Below are the lattice parameter c and formation energy of 6 crystals of space group P3m1 that contain iodine. They were calculated with LDA. The program was GPAW 26.7.0. The formula of each crystal gives its mean atomic mass. No calculation is involved in that value.

```
crystal  c (Å)  formation energy (eV/atom)  mean atomic mass (u)
Be2AsI    6.70                     -0.2418                    55
TiPI      5.93                     -0.8102                    69
ZrPI      6.16                     -1.0199                    83
Be2BiI    6.74                      0.1497                    88
Ag2ICl    6.96                     -0.4134                    95
HfPI      6.18                     -0.9565                   112
```

The largest lattice parameter c belongs to Ag2ICl. The smallest lattice parameter c belongs to TiPI. In most cases, the crystal with the higher formation energy also has the larger lattice parameter c. Be2AsI and Ag2ICl go against this tendency. The formation energy of Be2AsI is higher, at -0.2418 eV/atom against -0.4134 eV/atom. Yet its lattice parameter c is smaller, at 6.70 Å against 6.96 Å. The 3 crystals that contain phosphorus have a mean lattice parameter c of 6.09 Å. The remaining crystals have a mean of 6.80 Å. Going down the group in TiPI 5.93 Å, ZrPI 6.16 Å, HfPI 6.18 Å, the lattice parameter c increases step by step.